# Change in volume per atom and distance to the site's neighbours of point defects in crystals that contain germanium

This table holds calculated values of the change in volume per atom and distance to the site's neighbours for 13 point defects in crystals that contain germanium. The calculations were done in VASP at the PBEsol level.

<table>
<tr><th>crystal</th><th>crystal structure</th><th>defect</th><th>change in volume (%)</th><th>mean distance to neighbours (Å)</th></tr>
<tr><td>MgGeO3</td><td>Cm</td><td>Si-doped, cell of 30 atoms</td><td>-2.1</td><td>1.85</td></tr>
<tr><td>BaScGeH</td><td>P-6m2</td><td>La-doped, cell of 32 atoms</td><td>-2.0</td><td>2.53</td></tr>
<tr><td>Si4GeSn</td><td>P3m1</td><td>12.5% P</td><td>-1.1</td><td>2.50</td></tr>
<tr><td>Si13Ge3</td><td>Cm</td><td>3.85% P</td><td>-0.8</td><td>2.35</td></tr>
<tr><td>Ge2Sb2Te5</td><td>Cm</td><td>In-doped, cell of 36 atoms</td><td>0.1</td><td>3.04</td></tr>
<tr><td>Hf2NiPtGe2</td><td>R3m</td><td>Ga-doped, cell of 24 atoms</td><td>0.2</td><td>2.59</td></tr>
<tr><td>GeO2</td><td>P3_121</td><td>11.1% Ga</td><td>0.9</td><td>1.83</td></tr>
<tr><td>Si3Ge3Sn2</td><td>P3m1</td><td>16.7% Al, −1.5% biaxial strain in the (0001) plane</td><td>1.2</td><td>2.52</td></tr>
<tr><td>Si4GeC3</td><td>P-4m2</td><td>B-doped, cell of 32 atoms</td><td>1.4</td><td>1.95</td></tr>
<tr><td>Ni8Si3Ge</td><td>Pm</td><td>Zn-doped, cell of 24 atoms</td><td>1.7</td><td>2.58</td></tr>
<tr><td>Si2GeSnO8</td><td>Cmmm</td><td>In-doped, cell of 48 atoms</td><td>2.6</td><td>2.08</td></tr>
<tr><td>W2Mo2Si5Ge3</td><td>Amm2</td><td>16.7% Sn</td><td>2.8</td><td>2.77</td></tr>
<tr><td>Si6GeSn2C7</td><td>P3m1</td><td>14.3% P</td><td>7.3</td><td>2.23</td></tr>
</table>

We find no clear connection between the distance to the site's neighbours and the change in volume per atom in these crystals. If we separate out the 3 crystals that contain oxygen, their distance to the site's neighbours averages 1.92 Å. For the rest, the average is 2.51 Å. In-doped Ge2Sb2Te5 has the largest distance to the site's neighbours of the table, 3.04 Å. At the other end is GeO2 with 11.1% Ga, with 1.83 Å.